Computed mean nearest-neighbour distance, band gap and surface energy for films that contain oxygen

Calculations with vdW-DF-cx, carried out in SIESTA, provide the mean nearest-neighbour distance, band gap and surface energy of the 9 films that contain oxygen listed in the table below.

| crystal | crystal structure | film | mean nearest-neighbour distance (Å) | band gap (eV) | surface energy (J/m²) |
|---|---|---|---|---|---|
| SnO2(001) | rutile | 8.0 Å | 2.0444 | 0.26 | 2.116 |
| TiIrO4(100) | Cmmm | 6.4 Å | 1.9038 | 0.00 | 1.510 |
| HfO2(100) | P4_2/nmc | 7.1 Å | 2.0120 | 3.72 | 1.460 |
| CrO2(100) | P4_2/mnm | 8.8 Å | 1.8315 | 0.00 | 1.441 |
| TiNbO4(100) | Cmmm | 9.9 Å | 1.9284 | 0.00 | 1.199 |
| Ta2O5(010) | Cmmm | 19.5 Å | 1.9292 | 0.88 | 0.927 |
| ZnWO4(010) | P2/c | 5.8 Å | 1.8605 | 3.44 | 0.644 |
| KCaCO3F(11-20) | P-6m2 | 5.2 Å | 1.7897 | 4.41 | 0.621 |
| GeO2(100) | P4_32_12 | 5.0 Å | 1.7944 | 3.22 | 0.612 |

As a general tendency, rather than a rule, the crystals with a higher surface energy are also those with a larger mean nearest-neighbour distance. The tendency does not hold for TiIrO4(100) and Ta2O5(010). The surface energy is 1.510 J/m² for TiIrO4(100) and 0.927 J/m² for Ta2O5(010), but the mean nearest-neighbour distance of TiIrO4(100), 1.9038 Å, is smaller than the 1.9292 Å of Ta2O5(010).